Table of density and volume per atom for crystals that contain carbon

Listed below are 11 crystals that contain carbon with their density and volume per atom. These are calculated values, obtained with MACE-MPA-0 in MACE. The mean atomic mass is simply derived from the formula and is not a calculated result.

```
crystal     structure  density (g/cm³)  volume per atom (Å³)  mean atomic mass (u)
Ge5C             P3m1              5.4                 19.30                    63
ZrNb3Al2C2       P3m1              6.1                 15.36                    56
Cd6B2C3O3        Pmm2              6.2                 14.95                    56
Ta2C             Pnnm             14.9                 13.91                   125
Zr2NbCN2           Cm              6.8                 12.85                    53
Si5C3             R3m              3.0                 12.24                    22
Ta2Nb2CN2       I-4m2             11.5                 12.07                    84
Zr2Nb3C2N3         Cm              7.5                 11.73                    53
Ta3Nb2C5         C2/m             11.6                 11.30                    79
Ta8C3N5          Pmmm             14.6                 11.07                    97
LiC         rock salt              1.7                  9.33                     9
```

At 14.9 g/cm³, the density of Ta2C is the highest in the table. That of LiC, at 1.7 g/cm³, is the lowest. Crystals with a higher density tend, on the whole, to have a higher mean atomic mass as well. An exception can be seen in Zr2Nb3C2N3, whose density (7.5 g/cm³) is higher than that of Ge5C (5.4 g/cm³), while its mean atomic mass (53 u) is lower than that of Ge5C (63 u). The lower density of Ge5C compared with Zr2Nb3C2N3 comes from the space its atoms occupy. Each takes up 19.30 Å³ on average, against 11.73 Å³, and this outweighs their greater mass. A further exception concerns Zr2NbCN2 and ZrNb3Al2C2: Zr2NbCN2 has the higher density of the two (6.8 g/cm³ against 6.1 g/cm³), yet its mean atomic mass is lower than that of ZrNb3Al2C2 (53 u against 56 u). Although the atoms of ZrNb3Al2C2 are heavier, it is the less dense of the two. Its volume per atom of 15.36 Å³, compared with 12.85 Å³ for Zr2NbCN2, more than offsets the extra mass. Of the crystals in the table, 4 contain tantalum. Their mean density is 13.2 g/cm³, while that of the others is 5.2 g/cm³.